## Band gap and effective electron mass of crystals that contain cadmium, calculated values

Using CP2K at the LDA level, I obtained the band gap and effective electron mass of 7 crystals that contain cadmium, as listed below. All structures were first relaxed with HSE06, and I used them as they were. The mean atomic mass is not a result of my calculations. It follows directly from the formula.

```
crystal     structure  band gap (eV)  electron mass (mₑ)  mean atomic mass (u)
Zn4CdTeSe4       Imm2          0.414                 0.1                  81.7
Cd5S4O          I-4m2          0.428                 0.1                  70.6
CdHgC2N4        P-3m1          0.924                 0.9                  49.1
Cd2SiSnP4         I-4          1.024                 0.1                  61.9
CdSiP2          I-42d          1.281                 0.3                  50.6
Mg2CdSeS2      Cmc2_1          1.999                 0.2                  50.7
CdCN2            R-3m          2.185                 0.6                  38.1
```

The effective electron mass and the mean atomic mass tend to move in opposite directions: where the effective electron mass is larger, the mean atomic mass is mostly lower. The tendency does not hold for CdHgC2N4 and CdCN2: although the effective electron mass of CdHgC2N4 (0.9 mₑ) is larger than that of CdCN2 (0.6 mₑ), the mean atomic mass of CdHgC2N4 (49.1 u) is higher than that of CdCN2 (38.1 u).

Calculations of this kind do not show whether all of these crystals can be made, and some exist only on paper.